## Computed formation energies of crystals of space group P4mm that contain silicon

We calculate the formation energies of 8 crystals of space group P4mm that contain silicon with PBEsol in Quantum ESPRESSO and collect the values in the table below. The mean atomic mass does not come from the calculations. It follows from the formula.

| crystal | mean atomic mass (u) | formation energy (eV/atom) |
|---|---|---|
| YVCu2Si4 | 47.41 | -0.40 |
| YNbCu2Si4 | 52.66 | -0.48 |
| CoNiPd2Si4 | 55.35 | -0.52 |
| YTaCu2Si4 | 63.66 | -0.44 |
| MoSiGe | 65.55 | -0.41 |
| Ni3Pt2RuSi6 | 69.65 | -0.55 |
| Ni3PdPt2Si6 | 70.10 | -0.55 |
| NiPd2PtSi4 | 72.37 | -0.57 |

A higher mean atomic mass tends to go with a lower formation energy. Compare MoSiGe with YNbCu2Si4: MoSiGe has the higher mean atomic mass (65.55 u versus 52.66 u) but the higher formation energy (-0.41 eV/atom versus -0.48 eV/atom). YVCu2Si4 -0.40 eV/atom, YNbCu2Si4 -0.48 eV/atom, YTaCu2Si4 -0.44 eV/atom: one element moves down its group, yet the formation energy follows no single direction.